The table lists the minimum direct gap, minimum optical phonon frequency and Debye temperature of 8 crystals that contain gold. All values were calculated with PBEsol in Quantum ESPRESSO.

| crystal | structure | minimum direct gap (eV) | min. optical phonon at Γ (cm⁻¹) | elastic Debye temperature (K) |
|---|---|---|---|---|
| HfAlAu | half-Heusler | 0.67 | 163.6 | 292.3 |
| NbAu3Te3Se | R3m | 1.22 | 36.1 | 158.7 |
| Ca2AuP | Heusler | 0.39 | 81.8 | 291.1 |
| HfGaAu | half-Heusler | 0.87 | 156.5 | 260.9 |
| Au4BrN | P-43m | 1.04 | 22.6 | 64.1 |
| TiInAu | half-Heusler | 0.76 | 168.4 | 265.6 |
| AuIrS2 | R-3m | 1.34 | 78.5 | 248.4 |
| Sr2AuP | Heusler | 0.89 | 74.0 | 242.6 |

Crystals with a higher minimum optical phonon frequency mostly have a higher Debye temperature. HfGaAu is an exception. Its minimum optical phonon frequency is higher than that of Ca2AuP (156.5 cm⁻¹ against 81.8 cm⁻¹). But its Debye temperature is lower: 260.9 K against 291.1 K. The largest value of the Debye temperature is 292.3 K, for HfAlAu. The smallest is 64.1 K, for Au4BrN.